# Calculated maximum shift of a host atom and defect formation energy of point defects in crystals that contain antimony

Using UPET at the PET-OMAD-S+D3(BJ) level, we obtained the maximum shift of a host atom and defect formation energy of 15 point defects in crystals that contain antimony, as listed below.

| crystal | crystal structure | defect | max. shift of a host atom (Å) | defect formation energy (eV) |
|---|---|---|---|---|
| Sb4Te4SeS | Pm | Se interstitial, cell of 31 atoms | 1.3 | 1.25 |
| Sb2Te2Se | R-3m | Se-on-Sb antisite, +2% biaxial strain in the (0001) plane, cell of 35 atoms | 0.1 | 0.94 |
| Ga2SbAs | P-4m2 | As vacancy, cell of 31 atoms | 0.6 | 2.72 |
| GaSb | wurtzite | H interstitial, cell of 37 atoms | 0.9 | 1.08 |
| Sb2As2Te3Se3 | R3m | Te vacancy (site 1 of 3), cell of 29 atoms | 0.1 | 1.82 |
| InAlSb2 | I-42d | Al-on-Sb antisite, cell of 32 atoms | 0.2 | 2.17 |
| NaSbTeSe | Pmn2_1 | Se interstitial, cell of 33 atoms | 1.2 | 0.90 |
| Sb4Te3S3 | R3m | H interstitial, cell of 31 atoms | 0.4 | 0.83 |
| GaB3SbAs3 | Pmm2 | B vacancy (site 2 of 3), cell of 31 atoms | 0.2 | 0.55 |
| Al4SbP3 | Cm | Al vacancy (site 4 of 4), cell of 31 atoms | 0.3 | 4.18 |
| InSbTe2Se | – | Te vacancy (next to 3 Sb), sheet, cell of 34 atoms | 0.4 | 1.13 |
| Sb4Te3Se3 | Cm | Sb vacancy (site 1 of 4), cell of 29 atoms | 0.3 | 1.25 |
| In3SbP2 | I-4m2 | Sb-on-P antisite, cell of 30 atoms | 0.3 | 0.37 |
| SnBiSbTe4 | – | Te vacancy (next to 3 Sb and 3 Sn), sheet, cell of 27 atoms | 0.5 | 1.77 |
| PtSbAs | P2_13 | Pt-on-As antisite, cell of 48 atoms | 0.1 | 1.91 |

Among the crystals listed, the highest defect formation energy is found for the Al vacancy in Al4SbP3, at 4.18 eV, while the Sb-on-P antisite in In3SbP2 has the lowest, at 0.37 eV. Within this set, the maximum shift of a host atom shows no evident dependence on the defect formation energy.